Computed band gaps for crystals of space group Amm2 that contain oxygen

For 14 crystals of space group Amm2 that contain oxygen, the table gives the band gaps as calculated with AM05 in Quantum ESPRESSO. The calculations start from structures relaxed earlier with PBE. Unlike the other columns, the mean atomic mass is fixed by the formula alone.

| crystal | mean atomic mass (u) | band gap (eV) |
|---|---|---|
| Ba2ScTaO6 | 59.66 | 1.6 |
| Sr2ZrHfO6 | 54.09 | 3.5 |
| Sr2HfTiO6 | 49.76 | 2.8 |
| GeSnO3 | 47.87 | 0.9 |
| Ta2NbVO10 | 47.55 | 1.9 |
| WMoO6 | 46.97 | 1.6 |
| ReMoTeO9 | 46.15 | 0.0 |
| NbGeO3 | 42.71 | 0.0 |
| Li2NbBiO6 | 41.18 | 0.3 |
| NaLuTi2O6 | 38.97 | 2.5 |
| Li2TaNbO6 | 38.37 | 3.4 |
| CrMoTeO9 | 34.96 | 0.2 |
| Li2NbSbO6 | 32.45 | 1.4 |
| Li2NbVO6 | 25.37 | 2.2 |

In this table, the mean atomic mass and the band gap show no clear connection.